## Computed band gaps for crystals of space group P-31m that contain sulfur

We calculated the band gaps of 7 crystals of space group P-31m that contain sulfur with PBE, using VASP, and collected the results in the table below. No calculation was needed for the mean atomic mass. It is fixed by each formula. PBE usually gives band gaps that are smaller than the measured ones.

```
crystal  mean atomic mass (u)  band gap (eV)
Zr2HfS6                  61.5            1.2
V2MoS6                   43.4            0.0
MgSn3S6                  57.3            0.3
Be6S                     12.3            0.0
PdPt2S6                  76.5            1.2
Pd2PtS6                  66.7            1.1
ZrHf2S6                  71.2            1.3
```

The band gap mostly goes up with the mean atomic mass. PdPt2S6 and ZrHf2S6 go against this. PdPt2S6 has the higher mean atomic mass (76.5 u against 71.2 u), yet its band gap is smaller (1.2 eV against 1.3 eV).